# Crystals that contain cobalt compared by maximum zone-centre phonon frequency without LO shift and Debye temperature

Here we collect the maximum zone-centre phonon frequency without LO shift and Debye temperature of 10 crystals that contain cobalt. Every value was calculated with PET-OMat-S, using UPET 0.3.1.

| crystal | structure | max. phonon at Γ, no LO shift (cm⁻¹) | elastic Debye temperature (K) |
|---|---|---|---|
| CoNiPt | Imm2 | 220.1 | 368.8 |
| Fe2CoPd | Pmmm | 231.5 | 336.8 |
| Fe2CoSn | F-43m | 242.4 | 381.9 |
| Co4Ni3Cu | P-4m2 | 269.8 | 463.6 |
| MnFeCo6 | Fm-3m | 281.9 | 437.7 |
| In2Co3Te2 | R-3m | 313.6 | 272.8 |
| AlCo2Cu | P4/mmm | 317.6 | 460.2 |
| Al6Co | Immm | 399.7 | 427.7 |
| Al3Co4Si | R3 | 412.9 | 542.0 |
| FeCoB2 | I-4m2 | 731.6 | 751.8 |

If you sort the crystals by maximum zone-centre phonon frequency without LO shift, the Debye temperature generally climbs along with it, if not at every single step. In2Co3Te2 goes against this: its maximum zone-centre phonon frequency without LO shift is higher than that of Fe2CoSn (313.6 cm⁻¹ against 242.4 cm⁻¹), yet its Debye temperature is lower (272.8 K against 381.9 K). Of all the crystals in the table, FeCoB2 has the highest maximum zone-centre phonon frequency without LO shift at 731.6 cm⁻¹, while CoNiPt has the lowest maximum zone-centre phonon frequency without LO shift at 220.1 cm⁻¹.